**Substitution energy, change in volume per atom, distance to the site's neighbours and density of states near the Fermi level across bismuth-doped crystals that contain carbon**

Here we collect 8 bismuth-doped crystals that contain carbon. For each, the substitution energy, change in volume per atom, distance to the site's neighbours and density of states near the Fermi level were calculated with PBE, using GPAW.

<table>
<tr><th>crystal</th><th>crystal structure</th><th>defect</th><th>substitution energy (eV)</th><th>change in volume (%)</th><th>mean distance to neighbours (Å)</th><th>DOS within 0.4 eV of the Fermi level (states/eV per atom)</th></tr>
<tr><td>GeSn2C</td><td>P3m1</td><td>Bi-doped, cell of 36 atoms</td><td>1.1</td><td>2.260</td><td>2.8548</td><td>0.3</td></tr>
<tr><td>SnGeSiC</td><td>R3m</td><td>Bi-doped, cell of 32 atoms</td><td>1.3</td><td>3.690</td><td>2.6250</td><td>0.2</td></tr>
<tr><td>Si4Ge3C</td><td>P-43m</td><td>Bi-doped, cell of 32 atoms</td><td>1.3</td><td>3.230</td><td>2.5862</td><td>0.2</td></tr>
<tr><td>Si2GeSnC2</td><td>I-4m2</td><td>Bi-doped, cell of 30 atoms</td><td>2.1</td><td>1.462</td><td>2.3001</td><td>0.2</td></tr>
<tr><td>SiGe4C5</td><td>Cm</td><td>Bi-doped, cell of 30 atoms</td><td>2.8</td><td>3.053</td><td>2.2975</td><td>0.1</td></tr>
<tr><td>Si3GeC2</td><td>I-4m2</td><td>Bi-doped, cell of 30 atoms</td><td>3.5</td><td>5.201</td><td>2.4589</td><td>0.2</td></tr>
<tr><td>TaSiC2</td><td>P3m1</td><td>Bi-doped, cell of 36 atoms</td><td>3.6</td><td>3.158</td><td>2.3000</td><td>0.3</td></tr>
<tr><td>Si5GeSnC5</td><td>P3m1</td><td>Bi-doped, cell of 48 atoms</td><td>4.8</td><td>2.934</td><td>2.2571</td><td>0.1</td></tr>
</table>

For the substitution energy, the two extremes are Bi-doped Si5GeSnC5, at 4.8 eV, and Bi-doped GeSn2C, at 1.1 eV. Crystals with a larger distance to the site's neighbours mostly have a lower substitution energy, although this is a tendency rather than a strict rule.

Not every pair follows this. Although Bi-doped Si3GeC2 has a larger distance to the site's neighbours than Bi-doped Si2GeSnC2 (2.4589 Å against 2.3001 Å), its substitution energy is higher (3.5 eV against 2.1 eV). The distance to the site's neighbours of Bi-doped Si2GeSnC2 (2.3001 Å) is close to that of Bi-doped TaSiC2 (2.3000 Å). Their substitution energy, however, is quite different, 2.1 eV for Bi-doped Si2GeSnC2 and 3.6 eV for Bi-doped TaSiC2. The defect energies are for neutral defects, with atoms exchanged with the pure elements.